The table lists mean nearest-neighbour distance and band gap for 10 crystals of four elements, calculated with r2SCAN in VASP.

| crystal | mean nearest-neighbour distance (Å) | band gap (eV) |
|---|---|---|
| GaPbBiTe4 (I-4m2) | 2.913 | 0.0 |
| La3Zr3In2C2 (P-4m2) | 2.587 | 0.0 |
| AlGa4SbAs4 (Cm) | 2.472 | 0.7 |
| AlFe2Co4Ge (P4/nmm) | 2.448 | 0.0 |
| Ni2Pt2SiGe3 (Pm) | 2.379 | 0.0 |
| Ba2CeSnO6 (P4/mmm) | 2.281 | 2.4 |
| Sr4MgZnN4 (Cmmm) | 2.168 | 0.5 |
| Mg2ZnCdO4 (R-3m) | 2.148 | 2.4 |
| Li4CrFe3O8 (P2/m) | 2.043 | 0.4 |
| ScAl4InN6 (C2/m) | 2.034 | 2.9 |

The largest mean nearest-neighbour distance in the table belongs to GaPbBiTe4 (2.913 Å), the smallest to ScAl4InN6 (2.034 Å). On the whole, band gap and mean nearest-neighbour distance move in opposite directions here: where the band gap is larger, the mean nearest-neighbour distance is mostly smaller. The tendency does not hold for Ba2CeSnO6 and Li4CrFe3O8. Although the band gap of Ba2CeSnO6 is larger (2.4 eV compared with 0.4 eV), its mean nearest-neighbour distance of 2.281 Å is larger than the 2.043 Å of Li4CrFe3O8.